# Calculated maximum shift of a host atom and defect formation energy of arsenic interstitials

The values below are calculated, not measured. They give the maximum shift of a host atom and defect formation energy of 13 arsenic interstitials, from PET-OMat-S runs in UPET 0.3.1.

```
crystal      crystal structure                             defect  max. shift of a host atom (Å)  defect formation energy (eV)
Al4As3P                   Amm2  As interstitial, cell of 65 atoms                            1.2                           3.1
GaIn2SbAs2                P3m1  As interstitial, cell of 37 atoms                            0.9                           2.0
Al5GaAs6                  C2/m  As interstitial, cell of 37 atoms                            2.0                           1.0
Al2Ga4SbAs5               P3m1  As interstitial, cell of 37 atoms                            1.7                           2.0
BAs                zinc blende  As interstitial, cell of 33 atoms                            1.1                           7.8
AlB2Sb2As                 P3m1  As interstitial, cell of 25 atoms                            1.5                           3.5
Al2Ga5As7                  R3m  As interstitial, cell of 43 atoms                            1.2                           2.9
GaB6As                      C2  As interstitial, cell of 33 atoms                            2.2                           1.7
Al2AsP                     R3m  As interstitial, cell of 29 atoms                            1.1                           3.2
BaTi2As2O               P4/mmm  As interstitial, cell of 25 atoms                            1.2                           1.5
InAs               zinc blende  As interstitial, cell of 33 atoms                            1.3                           2.3
GaAs               zinc blende  As interstitial, cell of 33 atoms                            1.3                           3.2
InPd5As                 P4/mmm  As interstitial, cell of 29 atoms                            0.1                           1.6
```

The As interstitial in BAs has the highest defect formation energy in the table, 7.8 eV. The As interstitial in Al5GaAs6 has the lowest, 1.0 eV. Knowing the maximum shift of a host atom of a crystal here does not tell us much about its defect formation energy. Of the crystals here, 3 contain boron. For them the mean defect formation energy is 4.3 eV, against 2.3 eV for the others. We treat the defects as neutral. Atoms are exchanged with the pure elements in the energies given.